### Table of electron mean free path at 300 K, electron–phonon coupling constant, phonon-limited resistivity at 300 K and volume per atom for crystals of space group Cmmm

We calculate the electron mean free path at 300 K, electron–phonon coupling constant, phonon-limited resistivity at 300 K and volume per atom of 9 crystals of space group Cmmm. We use PBEsol and run the calculations in the unnamed plane-wave code. The table below shows the results.

```json
[
  {"crystal": "ZrTi3N4", "electron mean free path at 300 K (nm)": 3.99, "electron–phonon coupling λ": 0.72, "resistivity from phonons at 300 K (μΩ cm)": 17.4, "volume per atom (Å³)": 9.96},
  {"crystal": "Ta3NbC4", "electron mean free path at 300 K (nm)": 4.47, "electron–phonon coupling λ": 0.77, "resistivity from phonons at 300 K (μΩ cm)": 18.0, "volume per atom (Å³)": 10.96},
  {"crystal": "V5Ir", "electron mean free path at 300 K (nm)": 7.24, "electron–phonon coupling λ": 0.34, "resistivity from phonons at 300 K (μΩ cm)": 12.9, "volume per atom (Å³)": 12.99},
  {"crystal": "Hf4CN3", "electron mean free path at 300 K (nm)": 7.91, "electron–phonon coupling λ": 0.52, "resistivity from phonons at 300 K (μΩ cm)": 12.0, "volume per atom (Å³)": 11.62},
  {"crystal": "Al7Ir", "electron mean free path at 300 K (nm)": 8.04, "electron–phonon coupling λ": 0.50, "resistivity from phonons at 300 K (μΩ cm)": 15.6, "volume per atom (Å³)": 15.09},
  {"crystal": "Zr3TaC4", "electron mean free path at 300 K (nm)": 9.57, "electron–phonon coupling λ": 0.39, "resistivity from phonons at 300 K (μΩ cm)": 15.3, "volume per atom (Å³)": 12.20},
  {"crystal": "RuW", "electron mean free path at 300 K (nm)": 11.53, "electron–phonon coupling λ": 0.36, "resistivity from phonons at 300 K (μΩ cm)": 14.8, "volume per atom (Å³)": 14.58},
  {"crystal": "In3Ni2Cu", "electron mean free path at 300 K (nm)": 17.06, "electron–phonon coupling λ": 0.19, "resistivity from phonons at 300 K (μΩ cm)": 7.4, "volume per atom (Å³)": 17.12},
  {"crystal": "ZrTi3C4", "electron mean free path at 300 K (nm)": 18.21, "electron–phonon coupling λ": 0.21, "resistivity from phonons at 300 K (μΩ cm)": 15.7, "volume per atom (Å³)": 10.64}
]
```

In3Ni2Cu has the largest volume per atom in the table, at 17.12 Å³. ZrTi3N4 has the smallest, at 9.96 Å³. The phonon-limited resistivity at 300 K and the volume per atom tend to move in opposite directions. A higher phonon-limited resistivity at 300 K usually goes with a smaller volume per atom. Hf4CN3 has a phonon-limited resistivity at 300 K of 12.0 μΩ cm and a volume per atom of 11.62 Å³. Al7Ir has a higher phonon-limited resistivity at 300 K, 15.6 μΩ cm. Its volume per atom, 15.09 Å³, is nonetheless larger. This pair goes against the trend. The mean volume per atom is 10.93 Å³ for the 3 crystals that contain zirconium and 13.73 Å³ for all others.